### Minimum direct gaps of crystals that contain oxygen

Calculations with WC in GPAW 26.7.0 give the minimum direct gaps of the 11 crystals that contain oxygen shown in the table. The geometries used here come from an earlier relaxation with LDA. Note on the columns: the mean atomic mass is obtained from the formula, not from the calculations.

| crystal | structure | mean atomic mass (u) | minimum direct gap (eV) |
|---|---|---|---|
| ZrHf2Pb3O9 | P4/mmm | 81 | 2.3 |
| Cs4WSeO6 | P3 | 74 | 2.3 |
| Cs4WSO6 | P3 | 70 | 2.3 |
| Mg4CdHgO6 | P2/m | 42 | 1.5 |
| Si2N2O | Cmc2_1 | 20 | 5.1 |
| NaLiTaVO6 | R3 | 36 | 2.2 |
| ZrTiGe2O6 | I4mm | 38 | 2.4 |
| ZnO | P4_2/mnm | 41 | 0.7 |
| Mg4ZnCdO6 | P2/m | 31 | 2.8 |
| WMo2TeO12 | Imm2 | 43 | 1.2 |
| Pb3AsPO8 | R3m | 66 | 3.2 |

At one end of the minimum direct gap range stands Si2N2O with 5.1 eV. At the other end stands ZnO with 0.7 eV. Knowing the mean atomic mass of a crystal in this table says little about its minimum direct gap.